### Computed values of volume per atom and density for crystals of space group C2/m that contain carbon

The following values of volume per atom and density were computed for 11 crystals of space group C2/m that contain carbon. All calculations were performed with LDA in VASP.

| crystal | volume per atom (Å³) | density (g/cm³) |
|---|---|---|
| Ta3WC4 | 10.7 | 15.1 |
| Hf2CN | 11.6 | 13.7 |
| Ta2MoC3 | 10.6 | 12.9 |
| Ta3Nb2C5 | 10.8 | 12.1 |
| Zr2Hf4C3N3 | 11.7 | 11.5 |
| Hf2Ti3CN4 | 10.1 | 9.3 |
| Mo6C5 | 10.9 | 8.8 |
| Nb6C5 | 11.8 | 7.9 |
| Zr6CN5 | 11.8 | 7.4 |
| Zr2CN | 12.1 | 7.2 |
| Si5C | 16.2 | 2.6 |

A tendency can be seen in the table: where the volume per atom is larger, the density is usually lower. Exceptions do occur. For Hf2CN, a volume per atom of 11.6 Å³ is found together with a density of 13.7 g/cm³, and for Hf2Ti3CN4, a volume per atom of 10.1 Å³ together with a density of 9.3 g/cm³. Thus Hf2CN has the larger volume per atom, but its density is higher. The atoms of Hf2CN take up more room than those of Hf2Ti3CN4, yet Hf2CN has the higher density. The reason is that its atoms are heavier on average (96 u against 57 u), and density is the mean atomic mass divided by the volume per atom. The same is observed for Zr2Hf4C3N3 relative to Mo6C5: with 11.7 Å³ against 10.9 Å³, the volume per atom of Zr2Hf4C3N3 is larger, and yet its density is higher, at 11.5 g/cm³ compared with 8.8 g/cm³. Although Zr2Hf4C3N3 has the larger volume per atom, it is the denser of the two. This is explained by the mean atomic mass: 81 u for Zr2Hf4C3N3 against 58 u for Mo6C5. Since density is mean atomic mass divided by volume per atom, the heavier atoms more than make up for the larger volume. Averaged over the 3 crystals that contain tantalum, the density comes to 13.4 g/cm³, against 8.6 g/cm³ for the crystals that do not. Of the crystals listed, Ta3WC4 has the highest density (15.1 g/cm³), while Si5C has the lowest density (2.6 g/cm³). With volume per atom values of 10.7 Å³ and 10.9 Å³, Ta3WC4 and Mo6C5 are nearly matched, but the density of Ta3WC4 (15.1 g/cm³) differs clearly from that of Mo6C5 (8.8 g/cm³).